We calculated the band gap and ionisation energy of 10 films that contain oxygen using optB86b-vdW as implemented in VASP 6.6.1, and the results are collected in the following table. Prior to these calculations, all structures were relaxed with PBE.

| crystal | crystal structure | film | band gap (eV) | ionisation energy (eV) |
|---|---|---|---|---|
| Y2O3(0001) | R-3c | 5.1 Å | 1.76 | 3.5 |
| SrCuO2(001) | Cmcm | 4.0 Å | 0.37 | 4.4 |
| La2SO2(11-20) | P-3m1 | 4.1 Å | 2.62 | 4.8 |
| Ta2O5(010) | Pmmn | 19.7 Å | 1.01 | 5.8 |
| ZnBeO2(11-20) | P3m1 | 7.4 Å | 2.43 | 6.2 |
| Al2O3(0001) | R-3c | 8.8 Å | 4.54 | 6.8 |
| NbAlO4(010) | Cmmm | 9.9 Å | 1.44 | 7.2 |
| In2Ge2O7(110) | C2/m | 10.6 Å | 1.46 | 7.6 |
| TiO2(100) | rutile | 7.0 Å | 2.03 | 7.9 |
| GeO2(0001) | P3_221 | 5.8 Å | 1.84 | 8.3 |

No systematic connection between the ionisation energy and the band gap is apparent in these data. Of all entries, GeO2(0001) shows the highest ionisation energy, 8.3 eV, and Y2O3(0001) the lowest, 3.5 eV.